### Films that contain zinc, calculated mean nearest-neighbour distance and net spin moment per atom

The table below lists the mean nearest-neighbour distance and net spin moment per atom of 10 films that contain zinc, calculated with PBEsol in the unnamed code.

| crystal | crystal structure | film | mean nearest-neighbour distance (Å) | net moment per atom (μB) |
|---|---|---|---|---|
| EuZn2P2(11-20) | P-3m1 | 4.0 Å | 2.45 | 1.40 |
| ZnAlCo4Cu2(001) | – | 8 Å, Zn at the surface | 2.42 | 0.66 |
| Zn2Co3Pt15(111) | – | 11 Å, Zn at the surface | 2.67 | 0.43 |
| Ti2ZnIn4(100) | – | 10 Å, Zn at the surface | 2.83 | 0.19 |
| Zn4CoNiPt2(110) | – | 9 Å, Co at the surface | 2.52 | 0.15 |
| Zn2AgRu(100) | – | 7 Å, Ag at the surface | 2.58 | 0.15 |
| MgZn2CuO4(110) | – | 8 Å, Mg at the surface | 1.93 | 0.12 |
| Zn2CuGeO4(110) | – | 8 Å, Ge at the surface | 1.89 | 0.12 |
| Zn2CuPbO4(110) | – | 8 Å, Pb at the surface | 1.90 | 0.12 |
| Zn2CuAs2O8(001) | P-1 | 12.6 Å | 1.75 | 0.08 |

The net spin moment per atom ranges from 0.08 μB for Zn2CuAs2O8(001) to 1.40 μB for EuZn2P2(11-20). In most cases, the crystal with the larger net spin moment per atom also has the larger mean nearest-neighbour distance. Compare EuZn2P2(11-20) and Ti2ZnIn4(100): EuZn2P2(11-20) has a larger net spin moment per atom, 1.40 μB against 0.19 μB, and still its mean nearest-neighbour distance of 2.45 Å is smaller than the 2.83 Å of Ti2ZnIn4(100). Averaged over the 4 crystals that contain oxygen, the net spin moment per atom is 0.11 μB. For the rest it is 0.50 μB.